I calculated the volume per atom and longitudinal speed of sound of 9 crystals of space group R-3m that contain tellurium with PET-OMAD-S in UPET 0.3.1. The results are in the table.

| crystal | volume per atom (Å³) | longitudinal speed of sound (km/s) |
|---|---|---|
| InSbTe2 | 30.543 | 2.929 |
| CsBiTe2 | 39.840 | 2.488 |
| AlAuTe2 | 23.523 | 3.658 |
| Sn2TeS | 27.137 | 3.724 |
| Zn2TeSe | 20.445 | 3.807 |
| Ge2TeS | 22.302 | 4.538 |
| Cd4TeS3 | 21.389 | 4.110 |
| Mg8TeSe4S3 | 19.882 | 5.598 |
| Pb2TeS | 29.428 | 3.123 |

As a tendency, a higher longitudinal speed of sound goes with a smaller volume per atom. Ge2TeS and Zn2TeSe go against this. The longitudinal speed of sound of Ge2TeS is higher (4.538 km/s against 3.807 km/s), but its volume per atom is larger (22.302 Å³ against 20.445 Å³). Split the table by whether the crystals contain sulfur: the 5 that do average 4.219 km/s in longitudinal speed of sound, the others 3.220 km/s. The longitudinal speed of sound ranges from 2.488 km/s for CsBiTe2 to 5.598 km/s for Mg8TeSe4S3. With one element replaced by the next down its group, the longitudinal speed of sound falls throughout: Ge2TeS 4.538 km/s, Sn2TeS 3.724 km/s, Pb2TeS 3.123 km/s.